Listed here are 10 crystals that contain scandium together with their mean nearest-neighbour distance and formation energy. The calculations used PET-OMat-S as implemented in UPET 0.3.1. Only the mean atomic mass is not calculated. It is fixed by the formula.

```json
[
  {"crystal": "ScAlBr5Cl (P1)", "mean nearest-neighbour distance (Å)": 2.49, "mean atomic mass (u)": 63.4, "formation energy (eV/atom)": -1.517},
  {"crystal": "Sc2Ni2SnS (R3m)", "mean nearest-neighbour distance (Å)": 2.48, "mean atomic mass (u)": 59.7, "formation energy (eV/atom)": -0.758},
  {"crystal": "Sc2Co2SiSn (Fmm2)", "mean nearest-neighbour distance (Å)": 2.55, "mean atomic mass (u)": 59.1, "formation energy (eV/atom)": -0.293},
  {"crystal": "YSc7N8 (C2/m)", "mean nearest-neighbour distance (Å)": 2.24, "mean atomic mass (u)": 32.2, "formation energy (eV/atom)": -1.924},
  {"crystal": "YScN2 (P4/mmm)", "mean nearest-neighbour distance (Å)": 2.36, "mean atomic mass (u)": 40.5, "formation energy (eV/atom)": -1.798},
  {"crystal": "Ca2Mg2ScHfGe4 (Amm2)", "mean nearest-neighbour distance (Å)": 2.74, "mean atomic mass (u)": 64.3, "formation energy (eV/atom)": -0.535},
  {"crystal": "La2ScAlSe6 (Fm-3m)", "mean nearest-neighbour distance (Å)": 2.68, "mean atomic mass (u)": 82.4, "formation energy (eV/atom)": -1.339},
  {"crystal": "Sc3Al3Ga2N8 (Pm)", "mean nearest-neighbour distance (Å)": 1.95, "mean atomic mass (u)": 29.2, "formation energy (eV/atom)": -1.255},
  {"crystal": "Sc4AlIn2N7 (R3m)", "mean nearest-neighbour distance (Å)": 2.24, "mean atomic mass (u)": 38.2, "formation energy (eV/atom)": -1.167},
  {"crystal": "Sc2V2NiCu (P4/mmm)", "mean nearest-neighbour distance (Å)": 2.68, "mean atomic mass (u)": 52.3, "formation energy (eV/atom)": 0.010}
]
```

The mean nearest-neighbour distance is largest for Ca2Mg2ScHfGe4 and smallest for Sc3Al3Ga2N8, at 2.74 Å and 1.95 Å respectively. On the whole, mean atomic mass follows mean nearest-neighbour distance: where the mean nearest-neighbour distance is larger, the mean atomic mass tends to be higher. The trend does not hold for Sc2V2NiCu and ScAlBr5Cl. Although the mean nearest-neighbour distance of Sc2V2NiCu is larger (2.68 Å versus 2.49 Å), its mean atomic mass is lower (52.3 u versus 63.4 u).